Net spin moment per atom and energy above the bulk for a set of sheets that contain titanium

The table lists net spin moment per atom and energy above the bulk for 8 sheets that contain titanium. All values were calculated with PBE+D3(BJ) in the unnamed plane-wave code.

```
crystal            form  net moment per atom (μB)  energy above the bulk (J/m²)
NaTiWO4    single layer                     0.090                           0.7
TiVSnS6    single layer                     0.103                           0.5
TiCl3      single layer                     0.250                           0.2
MgTiP2S6       2 layers                     0.179                           0.4
TiBr3          2 layers                     0.250                           0.3
Ti2Br3Cl3      2 layers                     0.250                           0.3
TiCrI6     single layer                     0.500                           0.3
TiVTe4     single layer                     0.220                           0.6
```

Of all crystals listed, TiCrI6 has the largest net spin moment per atom (0.500 μB) and NaTiWO4 the smallest (0.090 μB). In most cases, the crystal with the higher energy above the bulk has the smaller net spin moment per atom. TiCrI6 and TiCl3 go against this tendency. TiCrI6 has the higher energy above the bulk of the two (0.3 J/m² against 0.2 J/m²). Yet its net spin moment per atom is larger: 0.500 μB against 0.250 μB.